A computational survey of density, minimum optical phonon frequency and Young's modulus in crystals of three elements

The density, minimum optical phonon frequency and Young's modulus of 7 crystals of three elements were determined by PET-OMAD-S calculations in UPET and are presented below.

| crystal | structure | density (g/cm³) | min. optical phonon at Γ (cm⁻¹) | Young's modulus (GPa) |
|---|---|---|---|---|
| Ta3SiC4 | P-43m | 9.909 | 129 | 189.8 |
| Al3NiCu2 | P4/mmm | 5.923 | 121 | 95.2 |
| MgCu2N2 | P-3m1 | 5.861 | 128 | 123.6 |
| CaPbS2 | R-3m | 5.335 | 71 | 83.0 |
| AlGa4P5 | R3m | 3.791 | 53 | 112.0 |
| Al3AsP2 | Imm2 | 2.841 | 102 | 102.5 |
| K4ZnP2 | R-3m | 2.030 | 50 | 21.4 |

With some exceptions, the crystals with a higher density also show a higher minimum optical phonon frequency. One departure from the trend concerns Al3NiCu2 and MgCu2N2: the density of Al3NiCu2 is higher (5.923 g/cm³ versus 5.861 g/cm³), yet its minimum optical phonon frequency (121 cm⁻¹) is lower than that of MgCu2N2 (128 cm⁻¹). The highest minimum optical phonon frequency in the table, 129 cm⁻¹, belongs to Ta3SiC4, and the lowest, 50 cm⁻¹, to K4ZnP2.